Table of point defects in crystals that contain bromine with distance to the site's neighbours, substitution energy and change in volume per atom

Below are distance to the site's neighbours, substitution energy and change in volume per atom for 10 point defects in crystals that contain bromine. All numbers come from our own PBE calculations in VASP 6.6.1.

| crystal | crystal structure | defect | mean distance to neighbours (Å) | substitution energy (eV) | change in volume (%) |
|---|---|---|---|---|---|
| K6BrCl5 | P2/m | Rb-doped, cell of 24 atoms | 3.3048 | 0.0 | 1.26 |
| Na3BrO | Pm-3m | S-doped, cell of 40 atoms | 3.1268 | 2.1 | -0.87 |
| Cu6As2P3Br3 | R3 | Pb-doped, cell of 28 atoms | 2.9723 | -0.1 | 3.05 |
| Ag2BrCl | Imma | Pb-doped, cell of 32 atoms | 2.9608 | -0.1 | 3.16 |
| La3GaBr3 | Pm-3m | S-doped, cell of 28 atoms | 2.8953 | -0.8 | -0.73 |
| Li4Br3Cl | Pm-3m | Te-doped, cell of 32 atoms | 2.8927 | 3.1 | 4.11 |
| SrLi4S2Br2 | P4/mmm | Hg-doped, cell of 36 atoms | 2.7062 | 2.8 | 2.00 |
| BeBr2 | P3_121 | Al-doped, cell of 27 atoms | 2.5758 | 1.4 | 3.43 |
| Cs2SnI4Br2 | I4/mmm | Cl-doped, cell of 36 atoms | 2.5050 | -0.3 | -0.35 |
| Cs2ZnBr4 | Pnma | Cl-doped, cell of 28 atoms | 2.2938 | -0.3 | -0.66 |

Rb-doped K6BrCl5 has the largest distance to the site's neighbours in the table, at 3.3048 Å, and Cl-doped Cs2ZnBr4 the smallest, at 2.2938 Å. In this table the substitution energy and the distance to the site's neighbours show no clear relation. Averaged over the 3 crystals that contain chlorine, the distance to the site's neighbours is 3.0528 Å, against 2.7250 Å for the rest.

All defects here are neutral. Their energies assume that atoms are exchanged with the pure elements.